# Crystals that contain molybdenum: transverse speed of sound and mean nearest-neighbour distance

This table holds calculated transverse speed of sound and mean nearest-neighbour distance for 8 crystals that contain molybdenum. The method is MACE-MPA-0, the program MACE 0.3.16.

| crystal | structure | transverse speed of sound (km/s) | mean nearest-neighbour distance (Å) |
|---|---|---|---|
| W3MoSi8 | Cmmm | 4.673 | 2.61 |
| TaMo2 | CdI2 type | 2.815 | 2.75 |
| Zr3NbWMoN6 | Cm | 3.469 | 2.22 |
| MoB4 | Immm | 6.281 | 1.90 |
| TaCo2Mo | Cmmm | 2.542 | 2.66 |
| TiMoCN | R3m | 3.791 | 2.12 |
| WMoO6 | P4/mmm | 4.522 | 1.93 |
| TaNbMo2As8 | Pm | 3.188 | 2.59 |

At 2.75 Å, the mean nearest-neighbour distance of TaMo2 is the largest in the table. At 1.90 Å, that of MoB4 is the smallest. A larger mean nearest-neighbour distance tends to go with a lower transverse speed of sound. Compare W3MoSi8 with Zr3NbWMoN6: mean nearest-neighbour distance 2.61 Å against 2.22 Å, transverse speed of sound 4.673 km/s against 3.469 km/s. The mean nearest-neighbour distance of W3MoSi8 is larger, and still its transverse speed of sound is higher. Similar mean nearest-neighbour distance does not mean similar transverse speed of sound: MoB4 and WMoO6 have 1.90 Å and 1.93 Å, but 6.281 km/s and 4.522 km/s.

The calculations do not settle whether these crystals can be made, and some of them have never existed outside paper.